The table below lists the density of states near the Fermi level and work function of 19 films with (100) faces, calculated with LDA in SIESTA 5.4.2. The crystal structures used in these calculations had previously been relaxed with PBEsol.

```
crystal,crystal structure,film,DOS within 0.2 eV of the Fermi level (states/eV per atom),work function (eV)
VO2(100),P4_2/mnm,6.8 Å,0.503,5.82
HfSi(100),Pnma,13.7 Å,0.446,2.65
ZrTaIr2Si2(100),Pmn2_1,3.9 Å,0.672,4.08
TiGeSb(100),P4/nmm,7.4 Å,0.753,4.28
CaAg(100),Cmcm,8.1 Å,0.530,2.41
CaPd2As2(100),I4/mmm,6.4 Å,0.402,4.12
AuSn2(100),Pbca,10.4 Å,0.422,4.40
V2CoRuGe2(100),Pmn2_1,5.7 Å,1.083,4.56
WMoN2(100),Imm2,8.5 Å,0.561,4.45
Al5Cu(100),Cmmm,3.9 Å,0.558,4.25
TiNb(100),Cmmm,6.4 Å,1.335,3.14
SrSnP(100),P4/nmm,6.5 Å,0.243,3.18
Nb2SiAsP2(100),–,"8 Å, Si at the surface",0.455,4.08
NiPdSi2(100),Pmn2_1,10.2 Å,0.378,4.79
Ba2Ca5(100),C2/m,13.1 Å,1.279,1.38
ZrCuSiP(100),P4/nmm,7.1 Å,0.475,4.77
HfTiN(100),Pmn2_1,6.2 Å,0.949,2.92
TiSi(100),Pnma,9.7 Å,0.554,2.90
Ni5Pd2(100),C2/m,12.0 Å,1.715,4.75
```

Of the crystals in the table, Ni5Pd2(100) has the highest density of states near the Fermi level (1.715 states/eV per atom) and SrSnP(100) the lowest (0.243 states/eV per atom). No clear connection between the density of states near the Fermi level and the work function can be discerned in these data. Separating the 3 crystals that contain phosphorus from the remainder gives mean values of the density of states near the Fermi level of 0.391 states/eV per atom and 0.759 states/eV per atom, respectively.